**Computed maximum atomic spin moment, maximum gap near the Fermi level and distance to the site's neighbours of some point defects in crystals that contain tin**

Calculations with PBE in GPAW give the maximum atomic spin moment, maximum gap near the Fermi level and distance to the site's neighbours of the 6 point defects in crystals that contain tin collected in the table.

| crystal | crystal structure | defect | max. spin moment of an atom (μB) | max. gap near the Fermi level (eV) | mean distance to neighbours (Å) |
|---|---|---|---|---|---|
| Si4SnC5 | P3m1 | Bi-doped, cell of 40 atoms | 0.151 | 0.26 | 2.2494 |
| Rb2SnBr6 | Fm-3m | 4.17% Te | 0.337 | 0.37 | 2.7996 |
| SnS2 | – | As-doped, sheet, cell of 36 atoms | 0.170 | 1.06 | 2.7450 |
| Sr2TiSnO6 | I4/m | V-doped, cell of 40 atoms | 0.914 | 1.83 | 1.9659 |
| SnO2 | – | 25% In, sheet | 0.091 | 2.56 | 2.1815 |
| SnSiO4 | C222_1 | In-doped, cell of 24 atoms | 0.129 | 2.59 | 2.0486 |

The distance to the site's neighbours ranges from 1.9659 Å for V-doped Sr2TiSnO6 to 2.7996 Å for Rb2SnBr6 with 4.17% Te. As a rule, though not always, the crystals whose distance to the site's neighbours is larger are those whose maximum gap near the Fermi level is smaller. Compare Rb2SnBr6 with 4.17% Te with Bi-doped Si4SnC5. The distance to the site's neighbours of Rb2SnBr6 with 4.17% Te is 2.7996 Å, that of Bi-doped Si4SnC5 2.2494 Å, and yet the maximum gap near the Fermi level of Rb2SnBr6 with 4.17% Te (0.37 eV) is larger than that of Bi-doped Si4SnC5 (0.26 eV). Averaged over the 3 crystals that contain oxygen, the distance to the site's neighbours is 2.0653 Å. Over the remaining crystals it is 2.5980 Å.